The band gap and formation energy shown here were obtained from PBEsol calculations in Quantum ESPRESSO 7.5 for 9 crystals of four elements. Unlike the other columns, the mean atomic mass did not come from the calculations, since it follows from the formula alone.

```
crystal,structure,band gap (eV),formation energy (eV/atom),mean atomic mass (u)
La2AlNiO6,P4/mmm,0.000,-2.82,45.95
MgTiB2O6,R-3,2.982,-2.77,18.98
Li2MnCoO4,I-4m2,0.000,-1.70,23.97
Sc6AlInN8,Pmm2,0.342,-1.67,32.72
Ta2W3C2N3,P3m1,0.000,-0.71,97.95
BeCd2Te2Se,I-4m2,0.917,-0.39,94.67
AlIn6As3P4,R3m,0.146,-0.23,76.04
Co4Ru2WMo,Amm2,0.000,-0.08,89.71
ZnSiSbAs,Pc,0.530,-0.03,72.54
```

The band gap and the mean atomic mass did not appear to be related in any clear way.